### Mean nearest-neighbour distance and surface energy of films with (001) faces

This table brings together 15 films with (001) faces and their mean nearest-neighbour distance and surface energy. The numbers come from SevenNet-0 calculations run in SevenNet.

```
crystal,crystal structure,film,mean nearest-neighbour distance (Å),surface energy (J/m²)
RbF(001),rock salt,14.4 Å,2.826,0.149
MgMnGe(001),P4/nmm,6.4 Å,2.574,0.305
Cd(001),fcc,6.8 Å,3.174,0.372
BaGeO3(001),P2_12_12_1,6.4 Å,1.953,0.392
GdN(001),rock salt,9.8 Å,2.363,0.714
MgSnO3(001),C2/m,6.0 Å,1.989,0.837
Ti2AlO5(001),Cmcm,19.3 Å,1.875,0.859
W2MoSiGe5(001),C2,6.7 Å,2.584,0.869
GeO2(001),Pbcn,7.3 Å,1.797,1.082
SnO2(001),Pbcn,7.9 Å,2.046,1.329
Fe3Ni4(001),C2/m,11.6 Å,2.390,1.470
VC(001),rock salt,8.2 Å,2.010,1.508
ZrC(001),rock salt,9.3 Å,2.288,1.675
Ta2WSi6(001),C222,6.5 Å,2.578,1.683
FeSi(001),P2_13,8.8 Å,2.317,1.811
```

We looked for a connection between the surface energy and the mean nearest-neighbour distance in these data, but there is no clear one. Looking down the mean nearest-neighbour distance column, the largest value belongs to Cd(001) (3.174 Å) and the smallest to GeO2(001) (1.797 Å).